# Computed change in volume per atom and distance to the site's neighbours of point defects in crystals that contain oxygen

Here are the calculated change in volume per atom and distance to the site's neighbours for 14 point defects in crystals that contain oxygen, obtained with PET-OMat-S in UPET.

| crystal | crystal structure | defect | change in volume (%) | mean distance to neighbours (Å) |
|---|---|---|---|---|
| Zr3HfO8 | I-42m | 16.7% Bi | 2.9 | 2.22 |
| Bi2SeO2 | I4/mmm | Re-doped, cell of 45 atoms | 2.3 | 1.88 |
| ScAlO3 | R32 | Zn-doped, cell of 40 atoms | 1.8 | 2.17 |
| BaZrO3 | I4/mcm | Y-doped, cell of 40 atoms | 1.3 | 2.23 |
| HfSn3O8 | C222 | 4.17% N | 0.5 | 2.12 |
| ZnO | I4/mmm | 6.25% Fe, −0.8% biaxial strain in the (001) plane | 0.2 | 2.18 |
| Sc3GaO6 | R-3 | Zr-doped, cell of 40 atoms | 0.2 | 2.11 |
| Hf3N2O3 | Cmcm | Nb-doped, cell of 32 atoms | -0.3 | 2.09 |
| Cu2O | Pn-3m | N-doped, cell of 24 atoms | -0.5 | 1.81 |
| ZrO2 | P4_2/nmc | 25% Nb, −0.5% biaxial strain in the (001) plane | -1.0 | 2.01 |
| AlGa2InO6 | R3 | Ti-doped, cell of 40 atoms | -1.2 | 2.03 |
| ZrSiO4 | Imm2 | 12.5% Sb, −1.5% biaxial strain in the (110) plane | -1.4 | 2.00 |
| IrO2 | P4_2/mnm | Al-doped, cell of 24 atoms | -2.0 | 1.94 |
| Si2N2O | Cmc2_1 | B-doped, cell of 30 atoms | -3.0 | 1.57 |

Crystals with a larger change in volume per atom mostly have a larger distance to the site's neighbours as well, though not without exceptions. Compare Re-doped Bi2SeO2 with Nb-doped Hf3N2O3: change in volume per atom 2.3 % against -0.3 %, distance to the site's neighbours 1.88 Å against 2.09 Å. The change in volume per atom of Re-doped Bi2SeO2 is larger, and still its distance to the site's neighbours is smaller. Of the crystals in the table, Zr3HfO8 with 16.7% Bi has the largest change in volume per atom, 2.9 %, and B-doped Si2N2O the smallest change in volume per atom, -3.0 %.